# Calculated change in volume per atom and distance to the site's neighbours of point defects in crystals that contain iodine

Using GPAW 26.7.0 with r2SCAN+D3(BJ), the change in volume per atom and distance to the site's neighbours were calculated for each of 10 point defects in crystals that contain iodine, and the table records the results.

```
crystal,crystal structure,defect,change in volume (%),mean distance to neighbours (Å)
WAsI,Pm,25% Nb,2.9,2.84
BiIO,P4/nmm,"Sn-doped, cell of 24 atoms",-1.0,2.19
YCI,C2/m,25% Sc,-2.9,2.50
AgIO4,I-42m,"S-doped, cell of 24 atoms",-5.2,1.49
BaI2,Pnma,12.5% Se,0.8,3.25
CuI,P3m1,16.7% Te,-1.8,2.56
AgI,rock salt,25% S,-8.5,2.95
BiI,C2/m,"Te-doped, cell of 24 atoms",-2.0,2.96
CdI2,P3m1,16.7% Se,-4.6,2.72
SbSeI,Pnma,25% Te,-1.4,2.90
```

Reading down the column, we found the largest distance to the site's neighbours for BaI2 with 12.5% Se (3.25 Å) and the smallest distance to the site's neighbours for S-doped AgIO4 (1.49 Å). The distance to the site's neighbours did not follow the change in volume per atom in any clear way here.